Listed below are 10 germanium-doped crystals together with their change in volume per atom and distance to the site's neighbours. The values come from SevenNet-l3i5 calculations performed in SevenNet.

| crystal | crystal structure | defect | change in volume (%) | mean distance to neighbours (Å) |
|---|---|---|---|---|
| Bi | R-3m | Ge-doped, cell of 32 atoms | −1.22 | 3.19 |
| CdTe | zinc blende | Ge-doped, cell of 32 atoms | −0.43 | 2.82 |
| InSb | zinc blende | Ge-doped, cell of 32 atoms | −1.14 | 2.69 |
| AlIn2P3 | P-3m1 | Ge-doped, cell of 24 atoms | 0.30 | 2.56 |
| Sc2InN3 | Immm | Ge-doped, cell of 30 atoms | 4.61 | 2.55 |
| In6As5P | P3m1 | Ge-doped, cell of 48 atoms | −0.56 | 2.53 |
| GaHO2 | Pmn2_1 | Ge-doped, cell of 32 atoms | 1.87 | 2.11 |
| Mg3BN3 | P6_3/mmc | Ge-doped, cell of 42 atoms | 4.87 | 1.94 |
| GaAlN2 | Cm | Ge-doped, cell of 32 atoms | 0.52 | 1.94 |
| AlBN2 | P3m1 | Ge-doped, cell of 36 atoms | 3.89 | 1.89 |

A larger change in volume per atom usually goes with a smaller distance to the site's neighbours in this table. Ge-doped Sc2InN3 and Ge-doped GaAlN2 run counter to this tendency. Ge-doped Sc2InN3 has the larger change in volume per atom of the two, 4.61 % against 0.52 %, but a larger distance to the site's neighbours, 2.55 Å against 1.94 Å. A further exception is Ge-doped AlIn2P3 compared with Ge-doped In6As5P: the change in volume per atom of Ge-doped AlIn2P3 is larger (0.30 % against −0.56 %), yet its distance to the site's neighbours is larger (2.56 Å against 2.53 Å). Of the crystals in the table, 4 contain nitrogen. Their mean change in volume per atom is 3.47 %, while that of the rest is −0.20 %.